Results for crystals that contain cadmium: elastic constant C12 and elastic constant C33

We calculated the elastic constant C12 and elastic constant C33 of 8 crystals that contain cadmium with revPBE in SIESTA and give the results in the table.

```
crystal          C12 (GPa)  C33 (GPa)
MgCd3Se4 (P3m1)      33.83      65.72
CdPd (WC type)       73.86     179.94
CdAg (WC type)       59.06     129.47
CdPbSe2 (R-3m)       35.90      73.10
CdPbTe2 (R-3m)       28.89      59.32
CdAu (WC type)       69.34     157.22
GaInCdSe4 (I-4)      21.94      41.40
MgCd3Te4 (P3m1)      24.94      48.07
```

The elastic constant C33 ranges from 41.40 GPa for GaInCdSe4 up to 179.94 GPa for CdPd. Every crystal holds the same position whether the table is sorted by elastic constant C33 or by elastic constant C12. Split by whether they contain selenium, the crystals give mean elastic constants C33 of 60.07 GPa (the 3 that do) and 114.80 GPa (the rest).